Calculations with PBE in VASP gave the surface energy and band gap of 10 films with (100) faces that contain chlorine, which are listed here.

```
crystal	crystal structure	film	surface energy (J/m²)	band gap (eV)
FeCl2(100)	rutile	5.9 Å	0.0	0.0
InAuAsCl(100)	Pmn2_1	4.1 Å	0.0	1.1
Tl2Ag2AsCl(100)	Pmn2_1	4.6 Å	0.1	1.2
LiAg3Cl4(100)	C2/m	19.1 Å	0.2	1.6
PbSbClO2(100)	Cmcm	5.7 Å	0.4	2.0
Na3Ag2Cl5(100)	C2/m	5.7 Å	0.4	2.3
Cs2SnCl6(100)	Fm-3m	7.6 Å	0.1	2.9
K4NaCl5(100)	C2/m	6.4 Å	0.4	3.0
Na5I2Cl3(100)	C2/m	18.4 Å	0.2	3.5
YClO(100)	P4/nmm	7.8 Å	0.6	4.4
```

YClO(100) shows the largest band gap, 4.4 eV, while FeCl2(100) shows the smallest band gap, 0.0 eV. In most cases, a higher surface energy goes with a larger band gap. The tendency does not hold for PbSbClO2(100) and Na5I2Cl3(100). Although PbSbClO2(100) has the higher surface energy, 0.4 J/m² compared with 0.2 J/m², its band gap of 2.0 eV is smaller than the 3.5 eV of Na5I2Cl3(100).